## Calculated net spin moment per atom and density of states near the Fermi level of films that contain manganese

Calculations with r2SCAN in the unnamed code provide the net spin moment per atom and density of states near the Fermi level of the 11 films that contain manganese shown in the table below. These calculations start from structures that had already been relaxed with PBEsol.

| crystal | crystal structure | film | net moment per atom (μB) | DOS within 0.2 eV of the Fermi level (states/eV per atom) |
|---|---|---|---|---|
| HfMnGe(10-10) | P-62m | 22.6 Å | 0.91 | 0.45 |
| Mn2P(10-10) | P-62m | 20.8 Å | 1.75 | 0.66 |
| Mn2Fe2Co(100) | C2/m | 5.7 Å | 2.97 | 0.62 |
| Mn4BP3(100) | – | 10 Å, B at the surface | 1.00 | 0.54 |
| MnPtSb2(11-20) | – | 8 Å, Pt at the surface | 0.76 | 0.48 |
| Ba3Mn6Sb2P4(101) | – | 11 Å, Sb at the surface | 1.01 | 0.59 |
| MnBe3(111) | Cu3Au type | 11.2 Å | 0.44 | 0.38 |
| ScMnNi2P2(010) | Pmc2_1 | 13.7 Å | 0.61 | 0.54 |
| BaMn2P2(101) | I4/mmm | 3.6 Å | 1.42 | 0.57 |
| Mn3Sn(0001) | P6_3/mmc | 4.2 Å | 2.66 | 0.84 |
| NaMnP(100) | P4/nmm | 5.6 Å | 0.92 | 0.43 |

A higher density of states near the Fermi level is, for the most part, accompanied by a larger net spin moment per atom. One departure concerns ScMnNi2P2(010) and NaMnP(100). With a density of states near the Fermi level of 0.54 states/eV per atom, ScMnNi2P2(010) exceeds NaMnP(100) (0.43 states/eV per atom), while its net spin moment per atom, at 0.61 μB, is smaller than that of NaMnP(100), at 0.92 μB. The net spin moment per atom ranges from 0.44 μB for MnBe3(111) to 2.97 μB for Mn2Fe2Co(100).